## Antimony-doped crystals that contain sulfur: calculated distance to the site's neighbours and change in volume per atom

We calculate the distance to the site's neighbours and change in volume per atom of 10 antimony-doped crystals that contain sulfur with PBE+D3(BJ), using GPAW, and collect the results in the table below.

| crystal | crystal structure | defect | mean distance to neighbours (Å) | change in volume (%) |
|---|---|---|---|---|
| Mo2Se3S | P-6m2 | Sb-doped, cell of 36 atoms | 2.6574 | 2.338 |
| Al2SeS | P-6m2 | Sb-doped, −2.25% biaxial strain in the (0001) plane, cell of 32 atoms | 2.6664 | 1.697 |
| Hf2SeS3 | P3m1 | Sb-doped, cell of 24 atoms | 2.9229 | 1.043 |
| W3MoSe3S5 | P3m1 | Sb-doped, cell of 36 atoms | 2.7729 | 0.456 |
| Ga3InSe3S | P3m1 | Sb-doped, cell of 32 atoms | 2.5804 | 0.308 |
| Ga2SeS | P3m1 | Sb-doped, cell of 48 atoms | 2.5889 | 0.076 |
| SnSeS | P3m1 | Sb-doped, cell of 24 atoms | 2.6625 | -0.050 |
| Mo4Te3Se2S3 | P3m1 | Sb-doped, cell of 36 atoms | 2.7648 | -0.546 |
| Mo2TeS3 | P-6m2 | Sb-doped, cell of 36 atoms | 2.7753 | -0.569 |
| WTeS | P-6m2 | Sb-doped, cell of 24 atoms | 2.7713 | -0.834 |

Of all entries, Sb-doped Hf2SeS3 shows the largest distance to the site's neighbours (2.9229 Å) and Sb-doped Ga3InSe3S the smallest (2.5804 Å). Knowing the distance to the site's neighbours of a crystal here tells you little about its change in volume per atom. The distance to the site's neighbours is 2.6574 Å for Sb-doped Mo2Se3S and 2.6625 Å for Sb-doped SnSeS, almost equal. The change in volume per atom, however, is 2.338 % for Sb-doped Mo2Se3S and -0.050 % for Sb-doped SnSeS.